For 14 point defects in crystals that contain oxygen, the maximum atomic spin moment and maximum gap near the Fermi level were calculated in Quantum ESPRESSO at the WC level and are listed below. Structures used here had been relaxed beforehand with r2SCAN.

| crystal | crystal structure | defect | max. spin moment of an atom (μB) | max. gap near the Fermi level (eV) |
|---|---|---|---|---|
| CaCO3 | R-3c | Ca vacancy, cell of 39 atoms | 0.09 | 5.04 |
| ZrHfO4 | I4_1/a | Y-doped, cell of 24 atoms | 0.11 | 4.20 |
| Zn2SiO4 | I-42d | In-doped, cell of 28 atoms | 0.12 | 2.11 |
| MgZnAl2Ga2O8 | Imm2 | Mg-on-Ga antisite, cell of 28 atoms | 0.13 | 3.64 |
| MgAl2Ga2CdO8 | Imm2 | Mg-on-Al antisite, cell of 28 atoms | 0.13 | 2.84 |
| KAlSiO4 | P6_3 | Sb-doped, cell of 42 atoms | 0.16 | 2.33 |
| YAlO3 | Pnma | Pb-doped, cell of 40 atoms | 0.16 | 2.43 |
| Li3TaO4 | I-43m | Zn-doped, cell of 32 atoms | 0.17 | 3.16 |
| ZnAl2O4 | spinel | Se-doped, cell of 56 atoms | 0.28 | 2.76 |
| ZnSnO3 | R32 | Sn vacancy, cell of 39 atoms | 0.35 | 1.20 |
| SrTiO3 | cubic perovskite | Ir-doped, cell of 40 atoms | 0.42 | 0.96 |
| MgGeO3 | R-3 | Au-doped, cell of 40 atoms | 0.43 | 1.58 |
| LaAlO3 | R-3c | 25% Ru | 0.55 | 1.80 |
| TiO2 | P2_1/c | Ti vacancy, cell of 23 atoms | 0.70 | 1.58 |

Maximum gap near the Fermi level ranges from 0.96 eV for Ir-doped SrTiO3 up to 5.04 eV for the Ca vacancy in CaCO3. Maximum atomic spin moment and maximum gap near the Fermi level tend to move in opposite directions here, with some exceptions. One exception: Zn-doped Li3TaO4 has the larger maximum atomic spin moment (0.17 μB against 0.12 μB for In-doped Zn2SiO4), yet its maximum gap near the Fermi level (3.16 eV) is larger than that of In-doped Zn2SiO4 (2.11 eV).